Crystals of space group I4/mmm that contain rhenium: mean nearest-neighbour distance and density

This table gives calculated values of mean nearest-neighbour distance and density for 9 crystals of space group I4/mmm that contain rhenium. The calculations were done with MACE-MPA-0 in MACE. The mean atomic mass is fixed by the formula alone, so it does not depend on the calculations.

```
crystal   mean nearest-neighbour distance (Å)  density (g/cm³)  mean atomic mass (u)
BaReBiSb                                 3.03              9.1                163.57
CaReBiSb                                 2.96              9.2                139.26
LiReBiSb                                 2.89              9.8                130.97
MgReBiSb                                 2.93              9.9                135.31
AlRe2                                    2.65             15.5                133.13
Re3Mo                                    2.79             17.6                163.65
Re2W                                     2.69             20.2                185.42
IrRe3                                    2.75             21.0                187.71
Pt3Re                                    2.77             21.1                192.86
```

The density and the mean nearest-neighbour distance tend to move in opposite directions in this table, although not without exception. Compare Pt3Re with AlRe2. Although Pt3Re has the higher density of the two (21.1 g/cm³ and 15.5 g/cm³), its mean nearest-neighbour distance of 2.77 Å is larger than the 2.65 Å of AlRe2. The mean nearest-neighbour distance ranges from 2.65 Å for AlRe2 up to 3.03 Å for BaReBiSb.